We calculate the density and volume per atom of 9 crystals that contain aluminium. We use PBEsol and run the calculations in the unnamed code. The table below shows the results. The mean atomic mass is not a calculated result. It follows from the formula alone.

| crystal | density (g/cm³) | volume per atom (Å³) | mean atomic mass (u) |
|---|---|---|---|
| AlSe (I4/mmm) | 4.46 | 19.705 | 53 |
| Ba2Al3InO8 (P3) | 4.52 | 15.708 | 43 |
| Al2Sn (P6_222) | 4.76 | 20.079 | 58 |
| Al2In2PN3 (Cm) | 4.92 | 15.030 | 45 |
| BaAl2Ga2 (Cmm2) | 4.94 | 22.241 | 66 |
| Ba3AlAs3 (Cmce) | 4.97 | 31.706 | 95 |
| AlWSeS3 (Amm2) | 5.53 | 19.332 | 64 |
| Al3NiCuRh (Cmcm) | 6.56 | 12.910 | 51 |
| AlMo3C2 (P6_3/mmc) | 7.67 | 12.223 | 56 |

AlMo3C2 shows the smallest volume per atom, 12.223 Å³. Ba3AlAs3 shows the largest, 31.706 Å³. As a rule, a higher mean atomic mass comes with a larger volume per atom. The rule is a tendency, not a law. An exception is AlMo3C2 against Ba2Al3InO8: AlMo3C2 has the higher mean atomic mass of the two (56 u against 43 u), yet its volume per atom of 12.223 Å³ is smaller than that of Ba2Al3InO8 (15.708 Å³). The 3 crystals that contain barium have a mean volume per atom of 23.218 Å³. The others have a mean of 16.547 Å³. These calculations do not show whether all of these crystals can be made. Some of them exist only on paper.